The following table summarizes the defect formation energy and maximum shift of a host atom calculated for 9 point defects in crystals that contain aluminium, where every calculation used PET-OMat-S in UPET.

```
crystal        crystal structure                                              defect  defect formation energy (eV)  max. shift of a host atom (Å)
AlAg3                 Cu3Au type                 Al-on-Ag antisite, cell of 32 atoms                          -0.1                          0.057
AlCuAg                      P3m1                 Ag-on-Cu antisite, cell of 27 atoms                           0.1                          0.064
Al5Ga2InAs2P6                 P1    As-on-P antisite (site 6 of 6), cell of 32 atoms                           0.2                          0.069
AlAuO2                      R-3m                        Au vacancy, cell of 27 atoms                          -0.1                          0.078
Sc2AlN3                    P-3m1                        Al vacancy, cell of 47 atoms                           7.7                          0.118
Al4As3P                     Pmm2  As-on-Al antisite (next to 4 As), cell of 32 atoms                           2.1                          0.135
Al3GaP4                       Cm    Ga-on-P antisite (site 2 of 4), cell of 32 atoms                           3.3                          0.157
GaAlAs2                      R3m                   Ga interstitial, cell of 33 atoms                           2.7                          0.229
AlGaInN3                    P3m1          Al vacancy (site 1 of 2), cell of 35 atoms                           8.2                          0.456
```

- The maximum shift of a host atom ranges from 0.057 Å for the Al-on-Ag antisite in AlAg3 to 0.456 Å for the Al vacancy in AlGaInN3.
- The defect formation energy and the maximum shift of a host atom tend to increase together, so that crystals whose defect formation energy is higher mostly show a larger maximum shift of a host atom.
- For the Al vacancy in Sc2AlN3 and the Ga interstitial in GaAlAs2 the tendency does not hold. With 7.7 eV, the defect formation energy of the Al vacancy in Sc2AlN3 is higher than the 2.7 eV of the Ga interstitial in GaAlAs2, yet its maximum shift of a host atom, 0.118 Å, is smaller than 0.229 Å.
- A mean maximum shift of a host atom of 0.228 Å is found for the 4 crystals that contain gallium, against 0.090 Å for the remaining crystals.

Energies of the neutral defects are given relative to the pure elements, with which the atoms are exchanged.